Listed are 7 point defects in crystals that contain indium with their outward shift of the neighbours, defect formation energy and maximum shift of a host atom, all calculated with PET-OMat-S as implemented in UPET.

```
crystal,crystal structure,defect,mean outward shift of neighbours (Å),defect formation energy (eV),max. shift of a host atom (Å)
YScInN3,I4mm,"Sc-on-Y antisite, cell of 30 atoms",-0.067,-0.32,0.09
KInSn,half-Heusler,"Sn-on-In antisite, cell of 24 atoms",0.015,-0.13,0.05
MgGaInO4,R3m,"Mg-on-Ga antisite, cell of 28 atoms",0.063,-0.04,0.08
Al3InSb4,Amm2,"Sb-on-Al antisite (site 2 of 2), cell of 32 atoms",0.255,1.33,0.31
InBP2,P3m1,"B-on-P antisite (3-fold site), cell of 36 atoms",-0.228,1.83,0.37
GaInP2,P3m1,"P vacancy (site 1 of 6), cell of 35 atoms",-0.197,1.89,0.31
InAlSb2,P3m1,"Al vacancy, cell of 35 atoms",-0.257,2.13,0.50
```

A larger outward shift of the neighbours generally goes with a smaller maximum shift of a host atom across these crystals. The Sb-on-Al antisite in Al3InSb4 and the Sn-on-In antisite in KInSn go against this tendency: the Sb-on-Al antisite in Al3InSb4 has the larger outward shift of the neighbours (0.255 Å against 0.015 Å), yet its maximum shift of a host atom is larger (0.31 Å against 0.05 Å). The outward shifts of the neighbours span -0.257 Å (the Al vacancy in InAlSb2) to 0.255 Å (the Sb-on-Al antisite in Al3InSb4). All defects are in the neutral state. Their energies refer to exchange of atoms with the pure elements.